Calculated bulk modulus, Young's modulus and formation energy of crystals of space group Pm

For 19 crystals of space group Pm, the bulk modulus, Young's modulus and formation energy were calculated with PET-OMat-S using UPET. The results are given in the table. Mean atomic masses were computed from the formula of each crystal and are not results of the calculations.

| crystal | bulk modulus (GPa) | mean atomic mass (u) | Young's modulus (GPa) | formation energy (eV/atom) |
|---|---|---|---|---|
| Al2GaIn | 50.15 | 59.6 | 26.2 | 0.116 |
| Ga4TeSeS2 | 30.74 | 68.7 | 34.6 | -0.462 |
| Bi3Sb | 47.57 | 187.2 | 38.8 | 0.002 |
| GaIn2SbAsP | 47.17 | 87.8 | 59.4 | -0.150 |
| Al2GaIn5As8 | 53.40 | 81.1 | 73.7 | -0.290 |
| Al3Ga4InSbAs7 | 57.45 | 70.1 | 85.9 | -0.317 |
| Ga3SbAsP | 56.40 | 72.8 | 90.9 | -0.262 |
| AlIn2AsN2 | 85.45 | 59.9 | 93.1 | -0.124 |
| MnAl5Co2CuPt | 134.71 | 56.6 | 149.2 | -0.524 |
| Co2NiPtGe4 | 144.56 | 82.8 | 152.4 | -0.295 |
| LiPd3Pt6 | 190.25 | 149.7 | 160.4 | -0.178 |
| Ni2IrMoSi4 | 174.62 | 64.7 | 170.3 | -0.397 |
| Zr4As5P3 | 114.51 | 69.4 | 177.2 | -0.875 |
| Ti7NiSi8 | 142.18 | 38.7 | 184.6 | -0.654 |
| Pt4RuMoSi6 | 184.47 | 95.5 | 195.7 | -0.591 |
| Cr2Pd3Pt5 | 147.52 | 139.9 | 197.1 | -0.144 |
| NiPtRu6Si4 | 236.83 | 81.0 | 240.2 | -0.422 |
| Ta4Nb3MoC6 | 263.66 | 83.6 | 309.6 | -0.530 |
| Hf4Nb2C3N3 | 251.24 | 81.5 | 377.5 | -1.286 |

Hf4Nb2C3N3 has the highest Young's modulus of all entries, 377.5 GPa, while Al2GaIn has the lowest Young's modulus, 26.2 GPa. The bulk modulus tends to increase with the Young's modulus: crystals whose Young's modulus is higher mostly have a higher bulk modulus. One deviation concerns Zr4As5P3 and Co2NiPtGe4: with 177.2 GPa against 152.4 GPa, Zr4As5P3 has the higher Young's modulus, yet its bulk modulus, 114.51 GPa, is lower than the 144.56 GPa of Co2NiPtGe4. Averaged over the 6 crystals that contain gallium, the Young's modulus is 61.8 GPa, while the other crystals give a mean of 188.2 GPa.